## Density, minimum optical phonon frequency and maximum zone-centre phonon frequency without LO shift computed for a set of crystals that contain antimony

We report the density, minimum optical phonon frequency and maximum zone-centre phonon frequency without LO shift of 12 crystals that contain antimony. All values were computed with MACE-MPA-0 in MACE.

```
crystal,structure,density (g/cm³),min. optical phonon at Γ (cm⁻¹),"max. phonon at Γ, no LO shift (cm⁻¹)"
Li4NbSbO6,C2,4.33,-106,595.0
Al3InSbAs3,R3m,4.29,24,339.9
In4Sb3P,P-43m,5.29,44,270.9
Ga2In3SbAs4,Imm2,5.26,43,223.2
CeTi2Sn2Sb,P4mm,6.45,34,190.9
Al3SbAs2,Imm2,3.87,79,324.9
Al2Ga2SbP3,Pm,3.73,70,414.8
Al2Ga3InSb3N3,P31m,5.39,-39,615.6
Na6SbAsO8,P23,3.17,27,748.3
GaBiSbAs,R3m,7.67,43,126.3
GaIn3Sb4,Cm,5.43,38,189.3
Li3SbAs2O6,C2/m,4.40,-295,495.8
```

The density reaches its maximum of 7.67 g/cm³ for GaBiSbAs. Its minimum, 3.17 g/cm³, belongs to Na6SbAsO8. Crystals with a higher density tend to have a lower maximum zone-centre phonon frequency without LO shift. The trend is not strict. The trend does not hold for Al2Ga3InSb3N3 and Al3SbAs2. Al2Ga3InSb3N3 has a density of 5.39 g/cm³, which is higher than the 3.87 g/cm³ of Al3SbAs2. Its maximum zone-centre phonon frequency without LO shift of 615.6 cm⁻¹ is still higher than the 324.9 cm⁻¹ of Al3SbAs2. The mean density is 3.97 g/cm³ over the 3 crystals that contain oxygen. It is 5.26 g/cm³ over the remaining crystals. We report imaginary phonon frequencies as negative numbers in the table. Any such entry marks the structure as unstable in its present form. These calculations do not show whether all of these crystals can be made. Some exist only on paper.